### Calculated band gap, ionisation energy and electron affinity of single layers

The table lists the band gap, ionisation energy and electron affinity of 10 single layers. All values were calculated with r2SCAN+D4 in VASP. Structures were not relaxed in this step. They had been relaxed beforehand with PBEsol.

| crystal | band gap (eV) | ionisation energy (eV) | electron affinity (eV) |
|---|---|---|---|
| Al3BN4 | 3.4 | 5.572 | 2.138 |
| AlHO2 | 5.1 | 6.060 | 0.972 |
| SbAsTeSe2 | 0.6 | 5.355 | 4.719 |
| AlB3N4 | 4.6 | 5.808 | 1.179 |
| Sb2Se3 | 1.0 | 5.280 | 4.276 |
| BePTe3 | 0.6 | 5.030 | 4.478 |
| BN | 5.2 | 6.038 | 0.795 |
| AlN | 3.4 | 5.551 | 2.134 |
| AlBN2 | 3.8 | 5.453 | 1.674 |
| InSbTe2Se | 0.7 | 5.570 | 4.852 |

In most pairs of crystals, the one with the larger band gap has the smaller electron affinity. InSbTe2Se and BePTe3 go against this tendency. InSbTe2Se has the larger band gap, 0.7 eV against 0.6 eV. Yet its electron affinity is larger, 4.852 eV against 4.478 eV. The 3 crystals that contain tellurium have a mean band gap of 0.6 eV. The others have a mean of 3.8 eV.